### Table of change in volume per atom and substitution energy for point defects in crystals that contain platinum

Listed here are 18 point defects in crystals that contain platinum together with their change in volume per atom and substitution energy. All values were obtained from PBE+D3(BJ) calculations carried out in VASP.

| crystal | crystal structure | defect | change in volume (%) | substitution energy (eV) |
|---|---|---|---|---|
| PtO2 | CdI2 type | Br-doped, cell of 27 atoms | 11.56 | 2.025 |
| PtSnS4 | P-3m1 | Sb-doped, cell of 24 atoms | -0.54 | 0.737 |
| TaPt2Se2S4 | P-3m1 | I-doped, cell of 36 atoms | 1.85 | 0.729 |
| PtSeS | P-3m1 | Br-doped, cell of 24 atoms | 2.70 | 0.618 |
| PtSe2 | CdI2 type | Cl-doped, cell of 27 atoms | 0.53 | 0.461 |
| Pt3Te4 | R-3m | Cl-doped, cell of 28 atoms | -0.49 | 0.461 |
| Pt2Te2SeS | P3m1 | P-doped, cell of 24 atoms | -0.31 | 0.279 |
| TiPtTe3S | Pm | Bi-doped, cell of 24 atoms | 0.19 | 0.236 |
| PdPtTe2 | R3m | S-doped, cell of 28 atoms | -1.75 | 0.168 |
| Pt3Te2Se4 | P3m1 | As-doped, cell of 36 atoms | -1.05 | 0.101 |
| PtTeSe | P3m1 | S-doped, cell of 27 atoms | -0.74 | 0.016 |
| PtSnSeS3 | Pm | V-doped, cell of 24 atoms | -3.85 | -0.107 |
| Pt4Te3Se3S2 | P3m1 | As-doped, cell of 36 atoms | -1.03 | -0.181 |
| PtSnSe2S2 | P3m1 | Cl-doped, cell of 24 atoms | 1.47 | -0.233 |
| Pt3Se4S2 | P-3m1 | Ga-doped, cell of 36 atoms | 0.51 | -0.260 |
| HfPtSe2S2 | Pm | Br-doped, cell of 24 atoms | 1.08 | -0.343 |
| HfPtTeSe3 | P3m1 | Y-doped, cell of 24 atoms | 0.35 | -1.039 |
| TiPtSe4 | P-3m1 | Sc-doped, cell of 24 atoms | 1.10 | -1.063 |

The change in volume per atom and the substitution energy of these crystals show no evident connection. A mean substitution energy of -0.079 eV is found for the 13 crystals that contain selenium, against 0.725 eV for all others in the table. The highest substitution energy belongs to Br-doped PtO2 (2.025 eV), the lowest to Sc-doped TiPtSe4 (-1.063 eV). For the neutral defects listed, energies refer to exchange of atoms with the pure elements.